Calculated surface energy and mean nearest-neighbour distance for films that contain copper

This table gives calculated surface energy and mean nearest-neighbour distance for 13 films that contain copper. All values come from PBE calculations that we run in VASP.

| crystal | crystal structure | film | surface energy (J/m²) | mean nearest-neighbour distance (Å) |
|---|---|---|---|---|
| Al2Cu(110) | antifluorite | 8.2 Å | 1.28 | 2.5173 |
| CuPd(110) | CsCl type | 8.5 Å | 1.38 | 2.5895 |
| Cu2HgI4(101) | I-42m | 16.7 Å | 0.06 | 2.6231 |
| Cu2As(100) | P4/nmm | 9.6 Å | 0.74 | 2.4450 |
| Li2CuO2(010) | Immm | 3.7 Å | 0.57 | 1.8810 |
| BaSrCuO3(100) | C2/m | 13.0 Å | 0.42 | 2.1921 |
| PrCuO2(11-20) | R-3m | 3.7 Å | 0.58 | 1.9053 |
| AlCu(001) | Pmmn | 15.5 Å | 1.27 | 2.5633 |
| CuAgO2(010) | C2/m | 5.7 Å | 1.01 | 1.8298 |
| LaCuSb2(100) | P4/nmm | 8.8 Å | 0.75 | 2.8014 |
| InCuO2(11-20) | R-3m | 5.0 Å | 0.86 | 1.9069 |
| CuAs2(100) | Pnnm | 9.5 Å | 0.74 | 2.3951 |
| CuScO2(11-20) | P6_3/mmc | 8.1 Å | 0.99 | 1.8970 |

The largest mean nearest-neighbour distance we find is that of LaCuSb2(100), 2.8014 Å, and the smallest mean nearest-neighbour distance is that of CuAgO2(010), 1.8298 Å. We find no clear connection between the surface energy and the mean nearest-neighbour distance of these crystals.